Calculations with PBEsol in VASP have now been completed for 11 crystals that contain lithium, and the table presents the resulting Grüneisen parameter, entropy at 298 K and longitudinal speed of sound.

```
crystal        structure  Grüneisen parameter at 300 K  entropy at 298 K (J/(K·mol of atoms))  longitudinal speed of sound (km/s)
Na3LiTe2           Pn-3m                         1.478                                   39.9                                3.40
LiGa2CuTe4           I-4                         0.749                                   39.3                                3.52
Na7LiSe4           P-43m                         1.371                                   36.1                                4.13
LiIn2Rh          Heusler                         2.027                                   35.2                                4.36
Li3ScPd4           Im-3m                         1.792                                   30.0                                4.58
LiZnAs      half-Heusler                         1.350                                   29.8                                4.98
LiAl2Ru          Heusler                         1.537                                   23.2                                6.59
Li2AlRh            F-43m                         1.319                                   23.0                                5.56
LiNbO3               R-3                         1.697                                   18.5                                5.64
Na2LiRh3O6          C2/m                         1.793                                   18.0                                5.92
LiAlO2              R-3m                         1.471                                   11.6                                9.32
```

Where the longitudinal speed of sound is higher, the entropy at 298 K is usually lower. One departure from the trend concerns LiAl2Ru and LiNbO3. With a longitudinal speed of sound of 6.59 km/s, LiAl2Ru lies above LiNbO3 at 5.64 km/s, but its entropy at 298 K, 23.2 J/(K·mol of atoms), is higher than that of LiNbO3, 18.5 J/(K·mol of atoms). The 3 crystals that contain aluminium have a mean longitudinal speed of sound of 7.16 km/s, compared with 4.57 km/s for the others.